This brief covers 12 germanium vacancies in crystals that contain germanium. For each, it gives maximum shift of a host atom, defect formation energy and outward shift of the neighbours. The values come from MACE-MPA-0 calculations run in MACE.

| crystal | crystal structure | defect | max. shift of a host atom (Å) | defect formation energy (eV) | mean outward shift of neighbours (Å) |
|---|---|---|---|---|---|
| SiGeO4 | Pmn2_1 | Ge vacancy, cell of 47 atoms | 0.1 | 9.951 | 0.054 |
| Si3GeO8 | P2/m | Ge vacancy, cell of 47 atoms | 0.1 | 9.911 | 0.060 |
| Si3Ge3N8 | P-6 | Ge vacancy, cell of 27 atoms | 0.1 | 9.250 | −0.001 |
| GePbC2 | P3m1 | Ge vacancy (site 2 of 2), cell of 31 atoms | 1.0 | 3.333 | 0.753 |
| Si7Ge | Cm | Ge vacancy, cell of 31 atoms | 0.7 | 2.901 | 0.172 |
| Si5Ge3 | Pm | Ge vacancy (site 6 of 6), cell of 31 atoms | 0.8 | 2.691 | 0.167 |
| SiGe | zinc blende | Ge vacancy, cell of 31 atoms | 0.3 | 2.549 | −0.271 |
| Si3Ge2 | Imm2 | Ge vacancy (site 4 of 4), cell of 29 atoms | 0.4 | 2.296 | −0.291 |
| SiGe5 | P6_3mc | Ge vacancy (site 5 of 5), cell of 47 atoms | 0.3 | 2.235 | −0.284 |
| SiGe2 | P3m1 | Ge vacancy (next to 1 Ge and 3 Si), cell of 23 atoms | 2.0 | 1.962 | −0.586 |
| SiGe7 | Amm2 | Ge vacancy (site 4 of 5), cell of 31 atoms | 0.4 | 1.886 | −0.339 |
| Ge7C | P3m1 | Ge vacancy (site 5 of 7), cell of 31 atoms | 0.4 | 1.381 | −0.383 |

- The outward shift of the neighbours spans from −0.586 Å for the Ge vacancy in SiGe2 to 0.753 Å for the Ge vacancy in GePbC2.
- The outward shift of the neighbours and the defect formation energy tend to rise together. Crystals with a larger outward shift of the neighbours mostly have a higher defect formation energy.
- The Ge vacancy in GePbC2 and the Ge vacancy in SiGeO4 form an exception. The Ge vacancy in GePbC2 has a larger outward shift of the neighbours (0.753 Å against 0.054 Å). Its defect formation energy is lower all the same (3.333 eV against 9.951 eV).